## Table of distance to the site's neighbours, substitution energy and change in volume per atom for point defects in crystals that contain indium

This data set lists the distance to the site's neighbours, substitution energy and change in volume per atom of 6 point defects in crystals that contain indium, all calculated with PET-OMAD-S in UPET.

| crystal | crystal structure | defect | mean distance to neighbours (Å) | substitution energy (eV) | change in volume (%) |
|---|---|---|---|---|---|
| Sc6InCd | P-6m2 | Zr-doped, cell of 24 atoms | 3.1386 | 0.2 | -0.273 |
| Zr2InN | P6_3/mmc | Ge-doped, cell of 32 atoms | 3.1321 | -0.2 | -1.195 |
| InAg3 | Cu3Au type | Au-doped, cell of 32 atoms | 2.9310 | -0.2 | 0.000 |
| InPt7 | Fm-3m | Pb-doped, cell of 32 atoms | 2.8307 | 1.3 | 0.783 |
| CuInS2 | I-42d | Ge-doped, cell of 32 atoms | 2.6097 | 1.8 | 3.274 |
| GaIn3N4 | P-43m | Cd-doped, cell of 32 atoms | 2.2368 | 2.8 | 2.163 |

Of all entries, Ge-doped CuInS2 has the largest change in volume per atom, at 3.274 %, while Ge-doped Zr2InN has the smallest change in volume per atom, at -1.195 %. Looking at the distance to the site's neighbours and the change in volume per atom side by side, one tends to fall as the other rises: a larger distance to the site's neighbours mostly comes with a smaller change in volume per atom. One departure from this trend is Zr-doped Sc6InCd: its distance to the site's neighbours of 3.1386 Å is larger than that of Ge-doped Zr2InN (3.1321 Å), yet its change in volume per atom, -0.273 %, is larger than the -1.195 % of Ge-doped Zr2InN. The energies listed for the defects assume that the defects are neutral and that atoms are exchanged with the pure elements.